**Gallium-doped crystals that contain oxygen: calculated change in volume per atom and distance to the site's neighbours**

For 10 gallium-doped crystals that contain oxygen, the change in volume per atom and distance to the site's neighbours were calculated with PET-OMat-S using UPET 0.3.1 and are given below.

| crystal | crystal structure | defect | change in volume (%) | mean distance to neighbours (Å) |
|---|---|---|---|---|
| TiCd2SnO6 | R3 | Ga-doped, cell of 40 atoms | -1.155 | 2.0466 |
| Bi2SeO2 | I4/mmm | Ga-doped, cell of 25 atoms | -0.152 | 1.9164 |
| CoRh2O4 | spinel | Ga-doped, cell of 28 atoms | 0.019 | 1.9261 |
| MgO | wurtzite | Ga-doped, cell of 36 atoms | 0.345 | 1.9123 |
| ZnNi2O4 | I4_1/a | Ga-doped, cell of 28 atoms | 0.560 | 1.8885 |
| Al2O3 | C2/m | Ga-doped, cell of 40 atoms | 0.727 | 1.8529 |
| MgZn3O4 | Amm2 | Ga-doped, cell of 32 atoms | 0.771 | 1.9103 |
| Mg2ZnO3 | P-3m1 | Ga-doped, cell of 24 atoms | 2.247 | 2.1995 |
| MgZnSiO4 | Cm | Ga-doped, cell of 28 atoms | 2.329 | 1.8902 |
| Mg2SiO4 | Cmc2_1 | Ga-doped, cell of 42 atoms | 2.451 | 2.0072 |

The largest change in volume per atom belongs to Ga-doped Mg2SiO4 (2.451 %). The smallest belongs to Ga-doped TiCd2SnO6 (-1.155 %). Within this set, knowing the change in volume per atom of a crystal says little about its distance to the site's neighbours. Crystals that contain magnesium, 5 in this table, reach a mean change in volume per atom of 1.629 %. The remaining crystals have a mean of 0.000 %.